### Lattice parameters a across crystals with the zinc-blende structure

For 10 crystals with the zinc-blende structure we have calculated the lattice parameters a with vdW-DF, using VASP, and the results are collected in the following table. The mean atomic mass in the table is not a result of the calculations but follows directly from the formula.

```
crystal	mean atomic mass (u)	a (Å)
BN	12	3.649
SiC	20	4.408
GaF	44	5.772
GaP	50	5.578
BeTe	68	5.742
GaAs	72	5.845
GaSb	96	6.324
HgS	116	6.125
HgSe	140	6.404
HgTe	164	6.796
```

In most cases, a crystal with a higher mean atomic mass also has a larger lattice parameter a, though this should be read as a tendency rather than a strict rule. Looking closely, GaP and GaF do not fit the pattern. The mean atomic mass is 50 u for GaP and 44 u for GaF, while the lattice parameter a is 5.578 Å for GaP and 5.772 Å for GaF, so the lattice parameter a of GaP is smaller.